### Crystals of space group R-3m that contain oxygen: band gaps

The following table gathers 14 crystals of space group R-3m that contain oxygen, together with their band gaps as calculated at the r2SCAN level in GPAW 26.7.0. The mean atomic mass in the table is not a result of the calculations, since it follows directly from the chemical formula.

```
crystal,band gap (eV),mean atomic mass (u)
HfNbO4,0.00,56
CuPdO2,0.00,50
Sc2CO,0.00,29
CaPd4O8,0.00,46
In2TeO,0.00,93
MgGeO2,1.24,32
SnCO4,2.38,32
Sr3V2O8,4.07,38
Rb2CdSe2O6,4.42,49
NaLaO2,4.68,48
BaMgC2O6,4.71,28
Sr3Ta2O8,4.87,58
Sr3Nb2O8,4.96,44
Sr3P2O8,6.47,35
```

A plot of the mean atomic mass against the band gap would show the points scattered without a clear trend. Going down the group in Sr3V2O8 4.07 eV, Sr3Nb2O8 4.96 eV, Sr3Ta2O8 4.87 eV, the band gap follows no single direction.